The table below lists the density and formation energy of 20 crystals that contain arsenic, as they were calculated with PBEsol in GPAW.

```
crystal      structure  density (g/cm³)  formation energy (eV/atom)
GaIn3As4         P-43m             5.54                      -0.218
TiSiAs2O            Cm             4.68                      -0.932
Cd4Ge4As3P5         Cm             4.89                       0.035
Ga2SbAs            R3m             5.41                      -0.191
In3Sb2As          P3m1             5.70                      -0.106
PtAs2             C2/m            10.52                      -0.153
Al6AsN5           P3m1             3.45                      -1.096
TaZn2BAs4          I-4             6.36                       0.113
Ca2AsI            R-3m             3.91                      -1.502
MnZnAs          P4/nmm             6.59                       0.130
NiAs2             C2/c             6.76                      -0.159
Ba2BiAsO6        Fm-3m             7.53                      -2.008
Y2VAsO8          I-4m2             4.57                      -2.746
Hf3Ru3As2P         P-6            12.14                      -0.928
Y4SbAsS3         P-6m2             4.75                      -1.618
AlIn2As3          C222             5.09                      -0.274
BiAs              C2/m             8.66                       0.061
InB2AsP2         I-4m2             4.69                       0.029
MgSiAsP            R3m             2.96                      -0.107
Mn2FeAs6C6       P-31m             3.92                       1.399
```

Between the density and the formation energy, no clear relation could be made out for these crystals. With a density of 3.91 g/cm³ for Ca2AsI and 3.92 g/cm³ for Mn2FeAs6C6, the two were almost equal in this respect, yet their formation energy differed clearly, at -1.502 eV/atom against 1.399 eV/atom. Of all the crystals listed, Hf3Ru3As2P had the highest density and MgSiAsP the lowest.